For 12 crystals of space group P4/nmm, the table reports the entropy at 298 K, lattice parameter a and band gap. All entries come from PBEsol calculations that we run in Quantum ESPRESSO 7.5.

| crystal | entropy at 298 K (J/(K·mol of atoms)) | a (Å) | band gap (eV) |
|---|---|---|---|
| CuW | 35 | 3.171 | 0.000 |
| ZrSiO | 21 | 3.278 | 0.000 |
| HfSiSe | 29 | 3.582 | 0.000 |
| ZrSiS | 22 | 3.514 | 0.000 |
| SrZnSbF | 38 | 4.260 | 0.000 |
| NaMgAs | 34 | 4.382 | 0.987 |
| LiBeP | 18 | 3.581 | 1.052 |
| CaZnAsF | 32 | 3.947 | 1.085 |
| KMgSb | 39 | 4.770 | 1.310 |
| BaAgSF | 38 | 4.203 | 1.447 |
| KNaTe | 45 | 4.969 | 1.980 |
| BaBrF | 40 | 4.467 | 4.678 |

- Of all entries, KNaTe shows the highest entropy at 298 K, at 45 J/(K·mol of atoms), while LiBeP shows the lowest entropy at 298 K, at 18 J/(K·mol of atoms).
- A higher entropy at 298 K mostly goes with a larger lattice parameter a in this set.
- CuW and HfSiSe illustrate a departure: the entropy at 298 K is 35 J/(K·mol of atoms) for CuW and 29 J/(K·mol of atoms) for HfSiSe, but the lattice parameter a of CuW (3.171 Å) is smaller than that of HfSiSe (3.582 Å).
- The 3 crystals that contain silicon have a mean entropy at 298 K of 24 J/(K·mol of atoms), and the remaining ones a mean entropy at 298 K of 35 J/(K·mol of atoms).